Each row is one of 16 crystals that contain aluminium. The columns give the minimum direct gap and formation energy. These are calculated values (PBEsol, Quantum ESPRESSO).

| crystal | minimum direct gap (eV) | formation energy (eV/atom) |
|---|---|---|
| Al2SnO5 (Cmcm) | 3.346 | −2.5099 |
| Al2Ga3N5 (I-4m2) | 2.558 | −0.9704 |
| Al3InSbP3 (Pmm2) | 0.872 | −0.3314 |
| TaAlO4 (Cmc2_1) | 3.248 | −2.7670 |
| GaAlN2 (Pna2_1) | 3.013 | −1.0704 |
| ScAlO3 (I4/mcm) | 2.764 | −3.1924 |
| YSc3Al2O9 (P3m1) | 3.218 | −3.1773 |
| AlGa5P6 (R3) | 1.407 | −0.4273 |
| LaTiAlPbO6 (F-43m) | 2.769 | −2.8827 |
| Sc3AlN4 (P2_1/m) | 0.193 | −1.8574 |
| Al4Ga3InN8 (Cm) | 2.049 | −0.9437 |
| AlGa3Sb4 (P-43m) | 0.262 | −0.1208 |
| Al2Ga2SbAs3 (R3m) | 0.294 | −0.2938 |
| CsAlO2 (Fd-3m) | 4.406 | −2.5864 |
| AlIn2Sb2P (I-4m2) | 0.202 | −0.1043 |
| Al4AsP3 (Amm2) | 1.303 | −0.5377 |

Compare the formation energy and minimum direct gap columns. Mostly, where the formation energy is higher, the minimum direct gap is smaller. Not all crystals follow it. Al2SnO5 has a higher formation energy than ScAlO3, −2.5099 eV/atom versus −3.1924 eV/atom. Its minimum direct gap, however, is larger: 3.346 eV versus 2.764 eV.

Group the crystals by whether they contain oxygen. The 6 that do have a mean formation energy of −2.8526 eV/atom. Those that do not have a mean of −0.6657 eV/atom. AlIn2Sb2P has the highest formation energy in the table, with −0.1043 eV/atom. ScAlO3 has the lowest formation energy, with −3.1924 eV/atom.